# Density and volume per atom in crystals that contain manganese

Below are density and volume per atom for 7 crystals that contain manganese. The values come from BLYP+D4 calculations run in VASP. The formula alone gives the mean atomic mass. It is not an output of the calculations.

```
crystal  structure  density (g/cm³)  volume per atom (Å³)  mean atomic mass (u)
MnCrAs      P4/nmm              7.9                  12.7                 60.62
MnS      rock salt              4.7                  15.3                 43.50
MnO2         P-3m1              4.6                  10.4                 28.98
MnSb     NiAs type              7.4                  19.7                 88.35
MnO      rock salt              5.6                  10.6                 35.47
MnPt        P4/mmm             13.7                  15.1                125.01
MnAs     NiAs type              6.9                  15.6                 64.93
```

Of all entries, MnSb shows the largest volume per atom (19.7 Å³) and MnO2 the smallest (10.4 Å³). As a rule, where the volume per atom is larger, the mean atomic mass is higher too.

Against the trend, MnAs has a larger volume per atom than MnPt, 15.6 Å³ against 15.1 Å³, and a mean atomic mass that is lower, 64.93 u against 125.01 u. Compare MnS (volume per atom 15.3 Å³, mean atomic mass 43.50 u) with MnPt (volume per atom 15.1 Å³, mean atomic mass 125.01 u). Close in the first, clearly apart in the second.